Calculated effective hole mass, band gap and volume per atom for crystals that contain scandium

This table lists the effective hole mass, band gap and volume per atom of 9 crystals that contain scandium, calculated with optB88-vdW in SIESTA 5.4.2.

```
crystal            hole mass (mₑ)  band gap (eV)  volume per atom (Å³)
Sc2Ge2S5 (P-3m1)             0.48           1.14                21.198
Sc2InN3 (P-3m1)              0.42           1.07                12.057
Sc2Te2ICl (P3m1)             0.66           1.04                30.977
BaSc2B2O7 (R32)              2.62           4.12                17.866
Sc3AlN4 (Imm2)               0.39           0.94                12.735
YScAlN3 (P3m1)               0.43           0.42                11.612
ScGa2N3 (I-4m2)              0.96           1.75                12.822
ScTi2AgO6 (I-42m)            1.72           1.54                10.983
LiScO2 (P4_12_12)            4.91           4.30                13.176
```

LiScO2 shows the largest effective hole mass in the set, 4.91 mₑ, while Sc3AlN4 shows the smallest, 0.39 mₑ. A larger band gap goes, for most of the crystals, with a larger effective hole mass. Sc2Ge2S5 and Sc2Te2ICl run against the tendency: with a band gap of 1.14 eV against 1.04 eV, Sc2Ge2S5 has the larger band gap, whereas its effective hole mass, 0.48 mₑ against 0.66 mₑ, is smaller. For the 3 crystals that contain oxygen, the effective hole mass averages 3.08 mₑ. The other crystals average 0.56 mₑ.